This table holds calculated formation energy and volume per atom for 8 crystals that contain tellurium. The method was SevenNet-l3i5+D3(BJ), run in SevenNet 0.13.0. One column is different: the mean atomic mass is taken from the formula, not from the calculations.

| crystal | mean atomic mass (u) | formation energy (eV/atom) | volume per atom (Å³) |
|---|---|---|---|
| Mg5CdTe6 (Cm) | 83 | -0.7334 | 33.278 |
| Al4TeSe2S (P3m1) | 53 | -0.5906 | 25.960 |
| ZnCdTeSe (R3m) | 96 | -0.4884 | 28.439 |
| MgIn2Te4 (I-4) | 109 | -0.4401 | 34.434 |
| Bi4Te4SO (P2/m) | 139 | -0.3888 | 28.351 |
| InTe (R3m) | 121 | -0.2788 | 34.944 |
| BiSb3Te4Se2 (Cm) | 124 | -0.2342 | 30.137 |
| BiSb3Te6 (Cm) | 134 | -0.1688 | 31.950 |

- The largest volume per atom belongs to InTe, with 34.944 Å³. The smallest volume per atom belongs to Al4TeSe2S, with 25.960 Å³.
- These crystals show no clear relation between formation energy and volume per atom.
- Take the averages. The 3 crystals that contain selenium come to 28.179 Å³ in volume per atom, and the rest to 32.591 Å³.